# Computed transverse speed of sound and shear modulus of selected crystals of space group R3m

The transverse speed of sound and shear modulus in this table were calculated for 8 crystals of space group R3m with MACE-MPA-0. The calculations were run in MACE.

<table>
<tr><th>crystal</th><th>transverse speed of sound (km/s)</th><th>shear modulus (GPa)</th></tr>
<tr><td>Ge2TeSe</td><td>1.49</td><td>12</td></tr>
<tr><td>YTlSeS</td><td>1.91</td><td>22</td></tr>
<tr><td>Li4ZnAg2Si</td><td>2.36</td><td>26</td></tr>
<tr><td>Mg2Pb3SeS4</td><td>2.09</td><td>26</td></tr>
<tr><td>Al5P4N</td><td>4.04</td><td>40</td></tr>
<tr><td>Ta2Si3C5</td><td>2.81</td><td>55</td></tr>
<tr><td>TiCrSiN</td><td>3.58</td><td>66</td></tr>
<tr><td>AlInO3</td><td>3.86</td><td>84</td></tr>
</table>

As a rule, though with some exceptions, the crystals with the higher transverse speeds of sound also have the higher shear moduli. Al5P4N goes against this trend. Its transverse speed of sound is higher than that of TiCrSiN, 4.04 km/s against 3.58 km/s. Yet its shear modulus is lower, 40 GPa against 66 GPa. At 84 GPa, the shear modulus of AlInO3 is the highest listed here. The lowest value, 12 GPa, is that of Ge2TeSe. Among the 3 crystals that contain selenium, the shear modulus averages 20 GPa, while the others average 54 GPa.